### Crystals of two elements: mean nearest-neighbour distance, elastic constant C12 and density

A table of 14 crystals of two elements is given below, with the mean nearest-neighbour distance, elastic constant C12 and density of each. These quantities were computed with PET-MAD-S 1.6, and UPET was used for the calculations.

```
crystal     structure  mean nearest-neighbour distance (Å)  C12 (GPa)  density (g/cm³)
Ta3C2        P6_3/mmc                               2.1641      111.9           14.131
TaRu2          P6_422                               2.6290      185.3           13.807
LiAl            Fd-3m                               2.7434       32.5            1.772
Cu3W4          P6/mmm                               2.4982      187.0           15.758
MoB2         P6_3/mmc                               1.9377      100.8            7.118
WO2            rutile                               1.9635      326.1           10.866
Mg2Sb    antifluorite                               2.9651       39.3            3.524
LaIn        CsCl type                               3.4097       44.9            6.903
BeS          wurtzite                               2.1083       58.5            2.357
InAg3           Fm-3m                               2.8858       75.7            9.838
LaSc3           Fm-3m                               3.2905       37.3            4.144
Cs2Te        P6_3/mmc                               3.8017       20.4            4.593
SnO2            Fd-3m                               1.9054       88.8            2.937
V2W       cubic Laves                               2.5982      143.3           11.311
```

The elastic constant C12 ranges from 20.4 GPa for Cs2Te to 326.1 GPa for WO2. In general, the density tends to be higher where the elastic constant C12 is higher. This is a tendency, not a strict rule. An exception to this tendency is formed by BeS and Cs2Te. The elastic constant C12 of BeS is higher (58.5 GPa against 20.4 GPa), yet its density (2.357 g/cm³) is lower than that of Cs2Te (4.593 g/cm³). A further exception is found for WO2 and Ta3C2. The higher elastic constant C12 is held by WO2 (326.1 GPa against 111.9 GPa), yet its density is lower: 10.866 g/cm³ compared with 14.131 g/cm³ for Ta3C2. The table can be split into the 3 crystals that contain tungsten and the rest. The mean elastic constant C12 is 218.8 GPa for the first group and 72.3 GPa for the second.